The table lists the effective hole mass and effective electron mass of 18 crystals that contain tellurium, calculated with GLLB-SC in GPAW. The geometries were taken from earlier relaxations with PBE+D3(BJ). Values of the mean atomic mass follow from the composition and were not obtained from the calculations.

| crystal | structure | mean atomic mass (u) | hole mass (mₑ) | electron mass (mₑ) |
|---|---|---|---|---|
| Mo4Te3Se2S3 | Pm | 85.06 | 1.492 | 0.55 |
| WMoTeS3 | Pmn2_1 | 83.93 | 0.855 | 0.62 |
| Mo4Te2Se5S | P3m1 | 88.83 | 1.016 | 0.63 |
| Bi3SbTe4Se2 | Pm | 141.70 | 0.096 | 0.11 |
| MoTeSe | Pmma | 100.84 | 1.622 | 0.67 |
| Bi2Te3 | R-3m | 160.15 | 0.082 | 0.11 |
| Sb4Te4SeS | Cm | 110.85 | 0.091 | 0.31 |
| Ga2TeSe | P3m1 | 86.50 | 0.187 | 0.11 |
| Sc2Te2ICl | P3m1 | 84.58 | 0.646 | 0.73 |
| W3MoTe2Se6 | P3m1 | 114.71 | 1.007 | 0.55 |
| WMoTe2Se2 | P3m1 | 115.49 | 1.055 | 0.46 |
| W2Mo2TeSe7 | P3m1 | 103.33 | 1.459 | 0.53 |
| PbBi4Te7 | P-3m1 | 161.36 | 0.094 | 0.14 |
| W2Mo2TeSe6S | P3m1 | 99.42 | 1.219 | 0.68 |
| TeF4 | P2_12_12_1 | 40.72 | 0.796 | 1.49 |
| Bi2Sb2Te5Se | Pm | 137.85 | 0.087 | 0.12 |
| Hf3TeSe2S3 | P31m | 101.91 | 0.309 | 0.54 |
| W2TeSe3 | P-6m2 | 122.03 | 0.574 | 0.43 |

For the 4 crystals that contain bismuth, the mean effective electron mass is 0.12 mₑ. The rest have a mean of 0.59 mₑ. There is a tendency for the mean atomic mass to be lower in crystals whose effective electron mass is larger. W3MoTe2Se6 has a larger effective electron mass than Ga2TeSe (0.55 mₑ against 0.11 mₑ), but its mean atomic mass is higher (114.71 u against 86.50 u).